In the following table I have gathered the density, formation energy, volume per atom and lattice parameter c of 9 crystals of space group Pmn2_1 that contain nitrogen, which were obtained from PBE calculations carried out in VASP. It should be kept in mind that calculations of this kind do not show whether all of these crystals can actually be made, and some of them exist only on paper.

| crystal | density (g/cm³) | formation energy (eV/atom) | volume per atom (Å³) | c (Å) |
|---|---|---|---|---|
| Li2AlAuN2 | 6.103 | −0.4150 | 12.06 | 5.09 |
| TiMoN | 7.193 | −0.9062 | 12.15 | 4.72 |
| ScAlN2 | 3.394 | −1.4887 | 12.23 | 4.89 |
| Li2AlAgN2 | 4.555 | −0.4126 | 10.74 | 4.84 |
| Ta2VN3 | 12.271 | −1.1371 | 10.26 | 5.01 |
| ZrHfN | 9.922 | −1.2606 | 15.83 | 5.31 |
| In2PN | 5.517 | 0.0578 | 20.66 | 6.28 |
| Li2AlCuN2 | 3.823 | −0.4578 | 9.59 | 4.76 |
| ZrRuN | 8.446 | −0.5675 | 13.52 | 5.03 |

The lattice parameter c and the volume per atom appear to be linked, since a larger lattice parameter c generally comes with a larger volume per atom in this set. When Ta2VN3 and TiMoN are compared, the tendency is reversed: Ta2VN3 has the larger lattice parameter c, 5.01 Å against 4.72 Å, yet its volume per atom is smaller, 10.26 Å³ against 12.15 Å³. Moving down the group in Li2AlCuN2 9.59 Å³, Li2AlAgN2 10.74 Å³, Li2AlAuN2 12.06 Å³, where only one element is varied, the volume per atom becomes larger with each step. If the table is split into the 4 crystals that contain aluminium and the others, the mean volume per atom is 11.16 Å³ for the first group and 14.48 Å³ for the second.